**A comparison of elastic constant C44 and density across crystals of space group R3m that contain tellurium**

For this report I calculated the elastic constant C44 and density of 13 crystals of space group R3m that contain tellurium, using PET-OMat-S in UPET, and the results are gathered in the table below.

| crystal | C44 (GPa) | density (g/cm³) |
|---|---|---|
| Hg5Te4Se | 12 | 7.396 |
| MgHg4Te2Se3 | 11 | 6.744 |
| Y2Pd2SiTe | 34 | 6.607 |
| ScAuTe2 | 2 | 6.053 |
| ZnCd3Te3Se | 13 | 5.439 |
| Zn5Te3Se2 | 19 | 5.301 |
| CrCdTe2 | 7 | 5.252 |
| Cd5TeSe2S2 | 14 | 5.121 |
| ZnCd7Te4S4 | 12 | 5.118 |
| Zn5Te2S3 | 22 | 4.729 |
| LiInTe2 | 1 | 4.598 |
| Mg4Zn3CdTe8 | 12 | 4.504 |
| Mg7Te5Se2 | 10 | 3.551 |

Of the crystals in the table, Hg5Te4Se has the highest density (7.396 g/cm³) and Mg7Te5Se2 has the lowest density (3.551 g/cm³). The density and the elastic constant C44 do not appear to be related in any obvious way here.